# Selenium vacancies in crystals that contain selenium: outward shift of the neighbours, gap between filled and empty levels and maximum shift of a host atom

Listed here are 8 selenium vacancies in crystals that contain selenium together with their outward shift of the neighbours, gap between filled and empty levels and maximum shift of a host atom. The values were computed with r2SCAN+D3(BJ) in VASP 6.6.1.

```
crystal       crystal structure                                      defect  mean outward shift of neighbours (Å)  gap between filled and empty levels (eV)  max. shift of a host atom (Å)
GeSn2Se6                  P-31m                Se vacancy, cell of 26 atoms                                   0.2                                      0.00                           0.31
HfSe2                 CdI2 type                Se vacancy, cell of 26 atoms                                   0.3                                      0.00                           0.33
WMoSe2S2                   P3m1  Se vacancy (site 4 of 4), cell of 35 atoms                                   0.0                                      0.04                           0.05
Sc2Sb4Te3Se6                 Cm  Se vacancy (site 5 of 6), cell of 29 atoms                                  -0.1                                      0.11                           0.96
Ga2TeSe                  P6_3mc                Se vacancy, cell of 31 atoms                                  -0.1                                      0.32                           0.53
In2TeSe                    P3m1  Se vacancy (site 1 of 2), cell of 31 atoms                                  -0.2                                      0.39                           0.24
InSe                   P6_3/mmc                Se vacancy, cell of 31 atoms                                  -0.2                                      0.56                           0.25
WMoSe4                    P-3m1  Se vacancy (site 2 of 4), cell of 35 atoms                                  -0.1                                      0.79                           0.09
```

A larger outward shift of the neighbours mostly goes together with a smaller gap between filled and empty levels in this table. Against the tendency, the Se vacancy in WMoSe4 shows a larger outward shift of the neighbours than the Se vacancy in In2TeSe (-0.1 Å against -0.2 Å) together with a larger gap between filled and empty levels (0.79 eV against 0.39 eV).